### Results for crystals that contain potassium: volume per atom, elastic constant C12 and Young's modulus

The table below lists the volume per atom, elastic constant C12 and Young's modulus of 6 crystals that contain potassium, calculated with r2SCAN+D4 in VASP 6.6.1.

```
crystal,structure,volume per atom (Å³),C12 (GPa),Young's modulus (GPa)
K2IBr,P4/mmm,35.0,4.3,21.8
CsKTe,half-Heusler,53.2,9.2,10.8
CsKSe,half-Heusler,44.4,10.5,12.5
CsKS,half-Heusler,39.9,11.6,13.4
KCdSb,P4/nmm,31.7,12.4,35.7
K4SeS,R-3m,35.5,13.2,23.9
```

The volume per atom and the Young's modulus tend to move in opposite directions: where the volume per atom is larger, the Young's modulus is mostly lower. The trend does not hold for K4SeS and K2IBr. Although the volume per atom of K4SeS is larger, at 35.5 Å³ compared with 35.0 Å³, its Young's modulus is higher: 23.9 GPa against 21.8 GPa. Along CsKS 39.9 Å³, CsKSe 44.4 Å³, CsKTe 53.2 Å³, where only one element changes down its group, the volume per atom increases throughout.